We calculate the surface energy, density of states near the Fermi level and work function of 10 films with (101) faces with PBEsol, using GPAW 26.7.0, and collect the results in the table below.

<table>
<tr><th>crystal</th><th>crystal structure</th><th>film</th><th>surface energy (J/m²)</th><th>DOS within 0.2 eV of the Fermi level (states/eV per atom)</th><th>work function (eV)</th></tr>
<tr><td>In(101)</td><td>I4/mmm</td><td>12.9 Å</td><td>0.46</td><td>0.5</td><td>3.827</td></tr>
<tr><td>RbIn2Au4(101)</td><td>I4/mcm</td><td>15.1 Å</td><td>0.67</td><td>0.3</td><td>3.511</td></tr>
<tr><td>CuO(101)</td><td>P4_2/mmc</td><td>7.5 Å</td><td>0.77</td><td>0.7</td><td>5.464</td></tr>
<tr><td>MnSn2(101)</td><td>I4/mcm</td><td>8.2 Å</td><td>0.98</td><td>0.6</td><td>4.339</td></tr>
<tr><td>CsMn2P2(101)</td><td>I4/mmm</td><td>10.9 Å</td><td>1.00</td><td>0.6</td><td>3.843</td></tr>
<tr><td>FeGe2(101)</td><td>I4/mcm</td><td>9.4 Å</td><td>1.30</td><td>0.6</td><td>4.510</td></tr>
<tr><td>CuIr2(101)</td><td>I4/mcm</td><td>8.8 Å</td><td>1.65</td><td>1.1</td><td>5.172</td></tr>
<tr><td>Zr2Ir(101)</td><td>I4/mcm</td><td>10.6 Å</td><td>2.00</td><td>1.2</td><td>3.820</td></tr>
<tr><td>FePt(101)</td><td>P4/mmm</td><td>17.5 Å</td><td>2.12</td><td>0.8</td><td>5.177</td></tr>
<tr><td>Ta2Co(101)</td><td>I4/mcm</td><td>9.5 Å</td><td>3.11</td><td>1.0</td><td>4.382</td></tr>
</table>

The density of states near the Fermi level mostly increases along with the surface energy: a higher surface energy usually comes with a higher density of states near the Fermi level. The tendency does not hold for CsMn2P2(101) and CuO(101). With a surface energy of 1.00 J/m², CsMn2P2(101) exceeds CuO(101) (0.77 J/m²) in this respect, but its density of states near the Fermi level of 0.6 states/eV per atom is lower than that of CuO(101), which is 0.7 states/eV per atom. The surface energy ranges from 0.46 J/m² for In(101) to 3.11 J/m² for Ta2Co(101).